# Mean nearest-neighbour distance and density of crystals that contain titanium

This entry collects mean nearest-neighbour distance and density of 8 crystals that contain titanium. We calculated everything with r2SCAN, using GPAW. For the mean atomic mass, the formula is all we need, so it isn't a result of the calculations.

\begin{tabular}{lrrrr}
\hline
crystal & structure & mean nearest-neighbour distance (Å) & density (g/cm³) & mean atomic mass (u) \\
\hline
TiTa7Al2C6 & P3m1 & 2.2667 & 11.77 & 90 \\
Ti4PdPt3Si4 & P-43m & 2.5341 & 8.18 & 83 \\
Ti2WMoSi4 & Pmm2 & 2.5722 & 6.91 & 61 \\
Ti3Pt & Pm-3n & 2.5878 & 8.85 & 85 \\
TiNbAl6 & P4/mmm & 2.7882 & 4.03 & 38 \\
ZrTi2 & P-6m2 & 2.7954 & 5.48 & 62 \\
Ti2AlGa & P4/mmm & 2.7957 & 5.06 & 48 \\
ZrTiNb & P-6m2 & 2.8121 & 6.67 & 77 \\
\hline
\end{tabular}

ZrTiNb comes out with the largest mean nearest-neighbour distance, 2.8121 Å. The smallest mean nearest-neighbour distance belongs to TiTa7Al2C6, at 2.2667 Å. In most cases the crystal with the higher density has the smaller mean nearest-neighbour distance. ZrTiNb and TiNbAl6 don't fit this. The density of ZrTiNb is higher (6.67 g/cm³ vs. 4.03 g/cm³), but its mean nearest-neighbour distance of 2.8121 Å is larger than the 2.7882 Å of TiNbAl6.